The calculations used PET-OMAD-S as implemented in UPET 0.3.1. They were carried out for 18 crystals that contain phosphorus. The table gives the resulting density and formation energy. Unlike the other columns, the mean atomic mass is fixed by the formula.

<table>
<tr><th>crystal</th><th>density (g/cm³)</th><th>formation energy (eV/atom)</th><th>mean atomic mass (u)</th></tr>
<tr><td>GaIn3P4 (I422)</td><td>5.771</td><td>0.24</td><td>67.3</td></tr>
<tr><td>Ga2PN (R-3m)</td><td>5.971</td><td>0.08</td><td>46.1</td></tr>
<tr><td>NbP (zinc blende)</td><td>4.871</td><td>-0.02</td><td>61.9</td></tr>
<tr><td>Ga2SbAs2P (Cm)</td><td>5.166</td><td>-0.04</td><td>73.7</td></tr>
<tr><td>Cd4P2Se (P-6m2)</td><td>5.197</td><td>-0.09</td><td>84.4</td></tr>
<tr><td>Ga3InTl2P6 (P-4m2)</td><td>5.491</td><td>-0.13</td><td>76.5</td></tr>
<tr><td>GaInSbP (Ima2)</td><td>5.223</td><td>-0.13</td><td>84.3</td></tr>
<tr><td>Al4P3N (Pm-3m)</td><td>3.130</td><td>-0.23</td><td>26.9</td></tr>
<tr><td>AlGaSbP (I-4m2)</td><td>4.274</td><td>-0.24</td><td>62.4</td></tr>
<tr><td>GaMo6P (Pm-3)</td><td>9.755</td><td>-0.24</td><td>84.5</td></tr>
<tr><td>Ga2In2As3P (Fmm2)</td><td>5.254</td><td>-0.25</td><td>78.1</td></tr>
<tr><td>Al2InSbP2 (P3m1)</td><td>4.003</td><td>-0.26</td><td>58.7</td></tr>
<tr><td>Al2In2As3P (R3m)</td><td>4.517</td><td>-0.31</td><td>67.4</td></tr>
<tr><td>Ga7AsP6 (R3m)</td><td>4.341</td><td>-0.39</td><td>53.5</td></tr>
<tr><td>Al2AsP (Pmm2)</td><td>3.068</td><td>-0.50</td><td>40.0</td></tr>
<tr><td>Al2AsP (Pmn2_1)</td><td>3.070</td><td>-0.50</td><td>40.0</td></tr>
<tr><td>AlGaPN (Pmc2_1)</td><td>3.925</td><td>-0.60</td><td>35.4</td></tr>
<tr><td>B3PN2 (Imm2)</td><td>3.318</td><td>-0.63</td><td>15.2</td></tr>
</table>

The formation energy and the density tend to rise together. This holds for most, though not necessarily all, entries. An exception appears with NbP and GaMo6P. With -0.02 eV/atom, NbP has the higher formation energy, while GaMo6P has -0.24 eV/atom. The density of NbP, 4.871 g/cm³, is lower than the 9.755 g/cm³ of GaMo6P. The tendency also fails for Al4P3N relative to Al2In2As3P. Here Al4P3N is the crystal with the higher formation energy, -0.23 eV/atom as opposed to -0.31 eV/atom. Its density, however, is lower than that of Al2In2As3P, with 3.130 g/cm³ as opposed to 4.517 g/cm³. Taken together, the 7 crystals that contain aluminium average -0.38 eV/atom in formation energy. The remaining crystals average -0.15 eV/atom. Calculations of this kind leave open whether each crystal can be made. Some of the crystals exist only on paper.